# A table of elastic constant C11, elastic constant C12 and minimum optical phonon frequency for crystals that contain bromine

Below you will find 10 crystals that contain bromine. Their elastic constant C11, elastic constant C12 and minimum optical phonon frequency were calculated with PBE, and VASP was the program used.

```
crystal,C11 (GPa),C12 (GPa),min. optical phonon at Γ (cm⁻¹)
Na4BrCl3 (I4/mmm),46.0,11,71
KScPBr (R3m),62.0,26,70
Mg2PBr (P3m1),91.9,28,66
Pb2SbBr (P3m1),35.4,16,40
Na3CuBr4 (P-43m),21.0,17,37
RbKIBr (P4/mmm),19.2,11,29
Cs3HBr2 (P-6m2),13.2,7,16
Rb2PtBr6 (Fm-3m),15.2,7,15
RbHgBr3 (cubic perovskite),38.6,16,13
KSrBr3 (P4/mbm),22.2,17,-34
```

Of the crystals listed, 3 contain rubidium. Their mean elastic constant C12 is 11 GPa, while the others have a mean of 17 GPa. Next, compare elastic constant C11 and elastic constant C12. In this table, a higher elastic constant C11 usually goes along with a higher elastic constant C12. Not every pair follows it. Compare Na4BrCl3 and Na3CuBr4: the elastic constant C11 of Na4BrCl3 is 46.0 GPa, that of Na3CuBr4 is 21.0 GPa, but for the elastic constant C12 we find 11 GPa for Na4BrCl3 and 17 GPa for Na3CuBr4, so the elastic constant C12 of Na4BrCl3 is lower. Another counterexample comes from RbHgBr3 and KSrBr3. If you look at the elastic constant C11, RbHgBr3 has the higher value (38.6 GPa against 22.2 GPa). Now look at the elastic constant C12. Here RbHgBr3 has 16 GPa and KSrBr3 has 17 GPa, so the elastic constant C12 of RbHgBr3 is lower than that of KSrBr3. Whenever a phonon frequency in the table is negative, read it as an imaginary frequency. This means that the structure, as given, is not stable.